This table contains shear modulus, volume per atom and density of 11 crystals of three elements. The values come from PET-OMat-S calculations run in UPET.

```
crystal      structure  shear modulus (GPa)  volume per atom (Å³)  density (g/cm³)
NaInTe2           R-3m                 15.0                31.264            5.219
NiPdSn2         P2_1/m                 27.5                18.560            9.004
NbCrN2            Imma                 90.8                 9.996            7.181
CdPb5S6           C2/m                 21.7                26.095            7.110
V6As5P           P-62m                 88.6                14.994            6.564
NbNiSi    half-Heusler                 57.7                15.222            6.534
HfAlAu    half-Heusler                 49.5                20.658           10.783
Ca3Si5Ge            R3                 36.1                21.794            2.822
TiAl2Ag          P-6m2                 55.2                16.643            5.231
Al3Sb2As            Cm                 30.9                27.857            3.968
In3CuSn             Cm                  3.8                23.945            7.305
```

NbCrN2 has the highest shear modulus, at 90.8 GPa. In3CuSn has the lowest, at 3.8 GPa. The data show a tendency for volume per atom to decrease as shear modulus increases: entries with a higher shear modulus mostly have a smaller volume per atom. The tendency does not hold for Ca3Si5Ge compared with NiPdSn2. With shear modulus values of 36.1 GPa and 27.5 GPa, their volumes per atom are 21.794 Å³ and 18.560 Å³, so the volume per atom of Ca3Si5Ge is larger.